# Comparison of point defects in crystals that contain gallium by calculated gap between filled and empty levels and maximum atomic spin moment

The table reports gap between filled and empty levels and maximum atomic spin moment for 9 point defects in crystals that contain gallium. These values were not measured but calculated, with PBEsol in VASP 6.6.1.

| crystal | crystal structure | defect | gap between filled and empty levels (eV) | max. spin moment of an atom (μB) |
|---|---|---|---|---|
| GaAlN2 | Pmc2_1 | H interstitial, cell of 33 atoms | 0.684 | 0.27 |
| Al3GaO6 | Cm | close pair of N dopants, cell of 30 atoms | 0.146 | 0.61 |
| GaS | – | Ga vacancy, sheet, cell of 35 atoms | 0.119 | 0.16 |
| AlGa5Se3S3 | – | Se-on-Ga antisite (next to 1 Al, 2 S and 1 Se), sheet, cell of 36 atoms | 0.075 | 0.12 |
| AlGaIn6N8 | P3m1 | In vacancy (site 2 of 2), cell of 31 atoms | 0.026 | 0.50 |
| Al2GaInN4 | P-42m | Ga vacancy, cell of 31 atoms | 0.000 | 0.40 |
| Al5Ga3N8 | P3m1 | 11.1% Pb | 0.000 | 0.17 |
| GaAl3N4 | P3m1 | Al vacancy (site 1 of 3), +3% biaxial strain in the (0001) plane, cell of 31 atoms | 0.000 | 0.40 |
| GaN | wurtzite | Mn-doped, cell of 36 atoms | 0.000 | 3.46 |

A clear correlation between gap between filled and empty levels and maximum atomic spin moment is not found in the present data.